Listed below are the density, volume per atom, formation energy and minimum direct gap of 8 crystals of space group Cmcm. All values were calculated at the LDA level, with SIESTA 5.4.2 used throughout.

```
crystal,density (g/cm³),volume per atom (Å³),formation energy (eV/atom),minimum direct gap (eV)
Pb2O3,10.3,14.90,-1.222,0.906
AgBiSCl2,6.2,22.50,-0.837,0.910
WO3,7.1,13.63,-2.533,1.024
CaPtO3,8.6,10.99,-2.087,1.241
BaZnSO,5.6,18.45,-2.140,2.488
CdSO4,4.9,11.70,-1.592,3.777
CaSO4,3.1,11.97,-2.537,6.729
NaMgF3,3.3,10.44,-3.658,6.884
```

- Among the crystals listed, the volume per atom is largest for AgBiSCl2, at 22.50 Å³, and smallest for NaMgF3, at 10.44 Å³.
- A larger volume per atom is, in most cases, accompanied by a smaller minimum direct gap.
- BaZnSO goes against this: its volume per atom is larger than that of WO3 (18.45 Å³ against 13.63 Å³), yet its minimum direct gap is larger (2.488 eV against 1.024 eV).
- The 4 crystals that contain sulfur have a mean volume per atom of 16.16 Å³, while the mean for the others is 12.49 Å³.